# Computed volume per atom and density of crystals that contain zirconium

Here are volume per atom and density for 13 crystals that contain zirconium. The calculations used PBE and were carried out in VASP 6.6.1. Unlike the other columns, the mean atomic mass needs no calculation. It is fixed by the formula.

| crystal | structure | volume per atom (Å³) | mean atomic mass (u) | density (g/cm³) |
|---|---|---|---|---|
| ZrHfS3 | R3m | 27.1 | 73.2 | 4.5 |
| Zr4Al | Pm-3m | 26.3 | 78.4 | 5.0 |
| Zr3Al | Im-3m | 23.1 | 75.2 | 5.4 |
| Zr7Ge | P-6m2 | 22.6 | 88.9 | 6.5 |
| Zr3W | Cmcm | 20.8 | 114.4 | 9.1 |
| ZrTa3Be | P4mm | 18.6 | 128.6 | 11.5 |
| Zr2PbO | P-3m1 | 18.0 | 101.4 | 9.4 |
| ZrV3 | P6_3/mmc | 17.2 | 61.0 | 5.9 |
| ZrSi7 | P-6m2 | 15.9 | 36.0 | 3.8 |
| ZrTi2B3 | P6mm | 12.5 | 36.6 | 4.8 |
| ZrH | I4/mmm | 12.1 | 46.1 | 6.3 |
| ZrAl2N3 | I4/mmm | 10.1 | 31.2 | 5.1 |
| ZrH4 | P2/m | 9.5 | 19.1 | 3.3 |

The volume per atom ranges from 9.5 Å³ for ZrH4 to 27.1 Å³ for ZrHfS3. A larger volume per atom tends to go with a higher mean atomic mass. ZrHfS3 and ZrTa3Be run against this tendency. The volume per atom of ZrHfS3 is larger, at 27.1 Å³ against 18.6 Å³. Yet its mean atomic mass is lower, at 73.2 u against 128.6 u. Zr4Al and Zr3W are a further exception. Zr4Al has the larger volume per atom, at 26.3 Å³ against 20.8 Å³. Its mean atomic mass is still lower, at 78.4 u against 114.4 u.

PBE usually gives volumes slightly larger than measured. Densities are therefore slightly too low.